This table covers 8 carbon vacancies. For each crystal it gives density of states near the Fermi level and outward shift of the neighbours. The values come from PBE calculations run in VASP 6.6.1.

| crystal | crystal structure | defect | DOS within 0.4 eV of the Fermi level (states/eV per atom) | mean outward shift of neighbours (Å) |
|---|---|---|---|---|
| SiGe4C5 | Cm | C vacancy (site 2 of 5), cell of 29 atoms | 0.14 | -0.164 |
| Si4GeC3 | Cm | C vacancy (site 3 of 3), cell of 31 atoms | 0.11 | -0.039 |
| LiBC5 | Amm2 | C vacancy (site 3 of 3), cell of 27 atoms | 0.11 | 0.048 |
| Zr2Hf2C3N | R3m | C vacancy (next to 3 Hf and 3 Zr), cell of 31 atoms | 0.22 | 0.070 |
| TiNbCN | P4/mmm | C vacancy, cell of 31 atoms | 0.42 | 0.080 |
| Zr2HfCN2 | Immm | C vacancy, cell of 29 atoms | 0.29 | 0.088 |
| ZrTiC2 | P4/mmm | C vacancy (next to 4 Ti and 2 Zr), cell of 31 atoms | 0.26 | 0.107 |
| TiTaNbC3 | I4mm | C vacancy (next to 1 Nb, 1 Ta and 4 Ti), cell of 29 atoms | 0.34 | 0.126 |

For the C vacancy in TiTaNbC3, the outward shift of the neighbours is 0.126 Å. No other crystal in the table reaches this value. At the other end, the C vacancy in SiGe4C5 has the smallest outward shift of the neighbours, -0.164 Å. Crystals with a larger outward shift of the neighbours mostly have a higher density of states near the Fermi level as well. The tendency does not hold for every pair. For the C vacancy in ZrTiC2, the outward shift of the neighbours is larger than for the C vacancy in TiNbCN (0.107 Å and 0.080 Å), but the density of states near the Fermi level is lower (0.26 states/eV per atom and 0.42 states/eV per atom).